In this section I turn to 12 point defects in crystals that contain lead. Their change in volume per atom and distance to the site's neighbours, as listed below, come from calculations with r2SCAN that I carried out in the unnamed code.

```json
[
  {"crystal": "MgPbTeSe", "crystal structure": "R3m", "defect": "Al-doped, cell of 28 atoms", "change in volume (%)": -1.7, "mean distance to neighbours (Å)": 2.97},
  {"crystal": "CdPb3Te4", "crystal structure": "R-3m", "defect": "Cu-doped, cell of 32 atoms", "change in volume (%)": -1.8, "mean distance to neighbours (Å)": 2.95},
  {"crystal": "Sn2PbSe2S", "crystal structure": "P3m1", "defect": "25% Bi", "change in volume (%)": 1.5, "mean distance to neighbours (Å)": 2.95},
  {"crystal": "Sn3Pb3Se5S", "crystal structure": "P3m1", "defect": "Bi-doped, cell of 48 atoms", "change in volume (%)": -0.2, "mean distance to neighbours (Å)": 2.94},
  {"crystal": "Pb3TeSeS", "crystal structure": "P3m1", "defect": "Al-doped, cell of 24 atoms", "change in volume (%)": -1.0, "mean distance to neighbours (Å)": 2.87},
  {"crystal": "PbSe", "crystal structure": "rock salt", "defect": "Mo-doped, cell of 32 atoms", "change in volume (%)": -1.6, "mean distance to neighbours (Å)": 2.73},
  {"crystal": "Si5Ge5Pb2", "crystal structure": "P3m1", "defect": "Sb-doped, cell of 36 atoms", "change in volume (%)": 0.1, "mean distance to neighbours (Å)": 2.54},
  {"crystal": "Ti3PbO7", "crystal structure": "P2_1/m", "defect": "Ag-doped, cell of 44 atoms", "change in volume (%)": -0.7, "mean distance to neighbours (Å)": 2.29},
  {"crystal": "BaSn2PbO6", "crystal structure": "Amm2", "defect": "8.33% F", "change in volume (%)": 5.2, "mean distance to neighbours (Å)": 2.28},
  {"crystal": "PbTiO3", "crystal structure": "P4mm", "defect": "12.5% V", "change in volume (%)": 0.3, "mean distance to neighbours (Å)": 1.90},
  {"crystal": "MoPbO4", "crystal structure": "I4_1/a", "defect": "W-doped, cell of 24 atoms", "change in volume (%)": 0.2, "mean distance to neighbours (Å)": 1.79},
  {"crystal": "Pb3O4", "crystal structure": "Pbam", "defect": "P-doped, cell of 28 atoms", "change in volume (%)": -4.5, "mean distance to neighbours (Å)": 1.76}
]
```

For these crystals, distance to the site's neighbours and change in volume per atom seem to vary independently of one another. The mean change in volume per atom is 2.2 % for the 3 crystals that contain tin and −1.2 % for all the others.